Computed mean nearest-neighbour distance, band gap and density for crystals of space group C2

Below are r2SCAN values of mean nearest-neighbour distance, band gap and density for 8 crystals of space group C2, all calculated with the unnamed plane-wave code.

| crystal | mean nearest-neighbour distance (Å) | band gap (eV) | density (g/cm³) |
|---|---|---|---|
| Al3Ga2Sb5 | 2.663 | 1.2 | 4.71 |
| Li2Al2Te3Se | 2.535 | 2.8 | 3.88 |
| Al3Ga2As5 | 2.456 | 1.8 | 4.33 |
| Zn2Cd4TeS5 | 2.452 | 1.4 | 4.86 |
| Al3Ga2P5 | 2.367 | 1.9 | 3.05 |
| TiZnCu2Se2S2 | 2.321 | 0.7 | 4.72 |
| Cu3Si2GeP6 | 2.262 | 0.0 | 3.91 |
| HfTi4RuC2N4 | 2.092 | 0.0 | 7.52 |

The largest mean nearest-neighbour distance in the table belongs to Al3Ga2Sb5 (2.663 Å), the smallest mean nearest-neighbour distance to HfTi4RuC2N4 (2.092 Å). Across the table, a larger mean nearest-neighbour distance and a larger band gap generally occur together. Al3Ga2Sb5 runs against this trend: its mean nearest-neighbour distance is larger than that of Al3Ga2P5 (2.663 Å against 2.367 Å), yet its band gap is smaller (1.2 eV against 1.9 eV). Going down the group, the mean nearest-neighbour distance rises at each step: Al3Ga2P5 2.367 Å, Al3Ga2As5 2.456 Å, Al3Ga2Sb5 2.663 Å.